Values of formation energy and density of states near the Fermi level across crystals of space group P6/mmm

This table holds the formation energy and density of states near the Fermi level for 19 crystals of space group P6/mmm. None of it is measured: the numbers were computed with r2SCAN, using the unnamed plane-wave code.

```json
[
  {"crystal": "ThV2H2", "formation energy (eV/atom)": 0.05, "DOS within 0.2 eV of the Fermi level (states/eV per atom)": 0.852},
  {"crystal": "Cu3W4", "formation energy (eV/atom)": 0.32, "DOS within 0.2 eV of the Fermi level (states/eV per atom)": 0.790},
  {"crystal": "ThCd2", "formation energy (eV/atom)": -0.21, "DOS within 0.2 eV of the Fermi level (states/eV per atom)": 0.755},
  {"crystal": "TiGa2", "formation energy (eV/atom)": -0.33, "DOS within 0.2 eV of the Fermi level (states/eV per atom)": 0.705},
  {"crystal": "LaPt5", "formation energy (eV/atom)": -0.83, "DOS within 0.2 eV of the Fermi level (states/eV per atom)": 0.689},
  {"crystal": "Ni3Sn2Sb", "formation energy (eV/atom)": -0.13, "DOS within 0.2 eV of the Fermi level (states/eV per atom)": 0.647},
  {"crystal": "LaCu2", "formation energy (eV/atom)": -0.20, "DOS within 0.2 eV of the Fermi level (states/eV per atom)": 0.585},
  {"crystal": "Ni3AuSn2", "formation energy (eV/atom)": -0.08, "DOS within 0.2 eV of the Fermi level (states/eV per atom)": 0.558},
  {"crystal": "LaPd2", "formation energy (eV/atom)": -0.78, "DOS within 0.2 eV of the Fermi level (states/eV per atom)": 0.546},
  {"crystal": "ThNi2H2", "formation energy (eV/atom)": -0.39, "DOS within 0.2 eV of the Fermi level (states/eV per atom)": 0.517},
  {"crystal": "LaAl2", "formation energy (eV/atom)": -0.50, "DOS within 0.2 eV of the Fermi level (states/eV per atom)": 0.513},
  {"crystal": "HfSi2", "formation energy (eV/atom)": -0.13, "DOS within 0.2 eV of the Fermi level (states/eV per atom)": 0.492},
  {"crystal": "YCu5", "formation energy (eV/atom)": -0.20, "DOS within 0.2 eV of the Fermi level (states/eV per atom)": 0.489},
  {"crystal": "ThCu2H2", "formation energy (eV/atom)": -0.28, "DOS within 0.2 eV of the Fermi level (states/eV per atom)": 0.468},
  {"crystal": "LaAg3B2", "formation energy (eV/atom)": 0.43, "DOS within 0.2 eV of the Fermi level (states/eV per atom)": 0.468},
  {"crystal": "SrGa2Ag3", "formation energy (eV/atom)": -0.23, "DOS within 0.2 eV of the Fermi level (states/eV per atom)": 0.461},
  {"crystal": "AlP2", "formation energy (eV/atom)": 0.50, "DOS within 0.2 eV of the Fermi level (states/eV per atom)": 0.369},
  {"crystal": "LaIr3Si2", "formation energy (eV/atom)": -1.01, "DOS within 0.2 eV of the Fermi level (states/eV per atom)": 0.235},
  {"crystal": "ZrNbB4", "formation energy (eV/atom)": -0.92, "DOS within 0.2 eV of the Fermi level (states/eV per atom)": 0.228}
]
```

The highest formation energy belongs to AlP2, with 0.50 eV/atom, and the lowest formation energy to LaIr3Si2, with −1.01 eV/atom. As far as this table goes, the density of states near the Fermi level and the formation energy are not related in any obvious way. LaAg3B2 and SrGa2Ag3 have nearly the same density of states near the Fermi level, 0.468 states/eV per atom and 0.461 states/eV per atom, but clearly different values of the formation energy, 0.43 eV/atom and −0.23 eV/atom.